# Results for point defects in crystals that contain vanadium: maximum gap near the Fermi level and change in volume per atom

The following table holds results for 16 point defects in crystals that contain vanadium, namely their maximum gap near the Fermi level and change in volume per atom. These were computed with r2SCAN in VASP.

```
crystal    crystal structure                      defect  max. gap near the Fermi level (eV)  change in volume (%)
Ta3VO10                   Pm                       10% N                                0.38                  0.95
VAg3Te4                P-43m                    12.5% Bi                                0.38                 -0.05
HfVO4                 Pmn2_1  Sb-doped, cell of 24 atoms                                0.43                  2.41
Ta2NbVO10                 Pm                        5% N                                0.48                  0.51
VAg3O4                  C2/c  Pb-doped, cell of 32 atoms                                0.53                  1.99
VAg3Se3S                 R3m   P-doped, cell of 32 atoms                                0.58                 -0.34
VSe                     Cmcm  Fe-doped, cell of 32 atoms                                0.70                 -0.16
VCu3Se4                P-43m                    12.5% As                                0.80                  0.07
KVH3        cubic perovskite  Cr-doped, cell of 40 atoms                                0.83                  0.05
Mg2V2O7                  P-1                    3.57% As                                1.13                  1.61
VTl3Se4                I-43m  Te-doped, cell of 32 atoms                                1.66                  1.16
BiVO4               I4_1/amd  Si-doped, cell of 36 atoms                                1.74                 -1.37
TaVO5                 P4/nmm  Sn-doped, cell of 28 atoms                                2.43                  1.95
GdVO4               I4_1/amd                       25% W                                3.13                  2.00
YVO4                I4_1/amd                    16.7% Ta                                3.42                  1.70
Sr3V2O8                 R-3m                    12.5% Sn                                3.85                  1.91
```

In this table, the change in volume per atom and the maximum gap near the Fermi level show no clear relation to each other. Among the crystals, 3 contain silver. Their mean maximum gap near the Fermi level is 0.50 eV, compared with 1.61 eV for the remaining ones. For Pb-doped VAg3O4 the change in volume per atom is 1.99 %, and for GdVO4 with 25% W it is 2.00 %, which is almost the same. The maximum gap near the Fermi level, on the other hand, is 0.53 eV for Pb-doped VAg3O4 and 3.13 eV for GdVO4 with 25% W.